### A table of formation energy, volume per atom and density for crystals that contain selenium

Using VASP with optPBE-vdW, the formation energy, volume per atom and density were calculated for 7 crystals that contain selenium, and the table below gives the values. As for the mean atomic mass, it follows from the formula rather than from the calculations.

```
crystal      structure  formation energy (eV/atom)  mean atomic mass (u)  volume per atom (Å³)  density (g/cm³)
Se3C4N5            P-1                        0.44                  29.6                  15.5             3.18
Nb3SeS5             R3                       -1.12                  57.6                  20.6             4.64
Ti5Se3S             Cm                       -1.14                  56.5                  18.0             5.20
ZnCd5Se6            C2                       -0.53                  91.8                  25.9             5.88
Zn2CdSe3    I2_12_12_1                       -0.54                  80.0                  23.3             5.70
ZnCd2Se3    I2_12_12_1                       -0.53                  87.9                  25.0             5.83
ScGe2BiSe5         R3m                       -0.68                  88.2                  26.8             5.46
```

The density spans from 3.18 g/cm³ for Se3C4N5 up to 5.88 g/cm³ for ZnCd5Se6. Where the mean atomic mass is higher, the density is mostly higher too. For Nb3SeS5 and Ti5Se3S the tendency does not hold. With 57.6 u, the mean atomic mass of Nb3SeS5 is higher than the 56.5 u of Ti5Se3S, yet its density, 4.64 g/cm³, is lower than 5.20 g/cm³. Since density is mean atomic mass divided by volume per atom, heavier atoms can be offset by a larger volume. This is what happens for Nb3SeS5, whose volume per atom is 20.6 Å³ against 18.0 Å³ for Ti5Se3S, which makes Nb3SeS5 the less dense crystal. Averaged over the 3 crystals that contain cadmium, the density is 5.80 g/cm³. For the remaining crystals the mean is 4.62 g/cm³.